The table below lists the formation energy and density of states near the Fermi level of 8 crystals of space group P2/m. All values were calculated with r2SCAN+D3(BJ) in GPAW 26.7.0.

| crystal | formation energy (eV/atom) | DOS within 0.2 eV of the Fermi level (states/eV per atom) |
|---|---|---|
| TaPtTe4 | −0.297 | 0.6 |
| TaPtS4 | −0.777 | 0.5 |
| TaPtSe4 | −0.567 | 0.5 |
| TaSnSe4 | −0.651 | 0.4 |
| TaSnS4 | −0.892 | 0.4 |
| NbAlAs2Cl2 | −0.596 | 0.4 |
| HfTaSe2S2 | −1.384 | 0.3 |
| HfSnSe2S2 | −1.084 | 0.1 |

The table suggests a connection between density of states near the Fermi level and formation energy. Crystals with a higher density of states near the Fermi level usually show a higher formation energy as well. Not every crystal fits this picture. For TaPtS4 the density of states near the Fermi level is 0.5 states/eV per atom, which is higher than the 0.4 states/eV per atom of NbAlAs2Cl2, but for NbAlAs2Cl2 the formation energy is −0.596 eV/atom, and that of TaPtS4, −0.777 eV/atom, is lower. Averaged over the 4 crystals that contain sulfur, the formation energy comes to −1.034 eV/atom, compared with −0.528 eV/atom for the others. The series TaPtS4 −0.777 eV/atom, TaPtSe4 −0.567 eV/atom, TaPtTe4 −0.297 eV/atom is instructive. Only one element changes, moving down a group of the periodic table, and the formation energy rises at every step.